Calculations with r2SCAN in GPAW gave the band gap and formation energy of the 7 crystals of space group C2/m that contain selenium shown below. Mean atomic masses are taken from the formulas, not from the calculations.

```
crystal     mean atomic mass (u)  band gap (eV)  formation energy (eV/atom)
Sn4TeSeS2                     93            0.0                      -0.350
Ge3SnSe4                      82            0.0                      -0.202
Hg2Pb3Se5                    142            0.2                      -0.446
HfPtSn2Se8                   104            0.4                      -0.669
Cs2PbSe3                     118            1.4                      -0.963
Cs2GeSe3                      96            2.0                      -1.075
Cs2SnSe3                     104            2.2                      -1.115
```

A higher formation energy generally goes with a smaller band gap.